Calculations with PET-OMAD-S in UPET gave the mean nearest-neighbour distance and elastic constant C11 shown here. The table contains 13 crystals that contain tin. The mean atomic mass was taken from the formula, not from the calculations.

```
crystal	structure	mean nearest-neighbour distance (Å)	mean atomic mass (u)	C11 (GPa)
Sc2CuSnN4	P-6m2	2.06	41.02	187
SnN3	R-3m	1.67	40.18	161
Zr3Sn3N8	R3	2.05	52.99	138
Si7Sn3	I-4m2	2.46	55.27	113
Si3Ge3Sn2	P3m1	2.47	67.45	106
GaSn2N	P6_3/mmc	2.59	80.29	104
GeSn2S3	P-3m1	2.78	67.70	99
SiGe3Sn2	P3m1	2.54	80.57	98
Cu2ZnSnS4	I-42m	2.30	54.93	98
Al7Sn	P4/mmm	2.85	38.45	92
NaSn	P4/mmm	3.20	70.85	54
GeSn2	fluorite	2.97	103.35	53
MoSnSe4	I-4	2.40	88.42	19
```

Crystals with a larger mean nearest-neighbour distance mostly have a lower elastic constant C11. This is a tendency, and exceptions occur. Against the trend, the elastic constant C11 of GeSn2S3 is higher than that of MoSnSe4, at 99 GPa against 19 GPa. This holds although the mean nearest-neighbour distance of GeSn2S3 is larger, at 2.78 Å against 2.40 Å. Split the table by whether the crystals contain nitrogen. The 4 that do have a mean elastic constant C11 of 148 GPa. The others average 81 GPa. Sc2CuSnN4 has the highest elastic constant C11, with 187 GPa. MoSnSe4 has the lowest, with 19 GPa.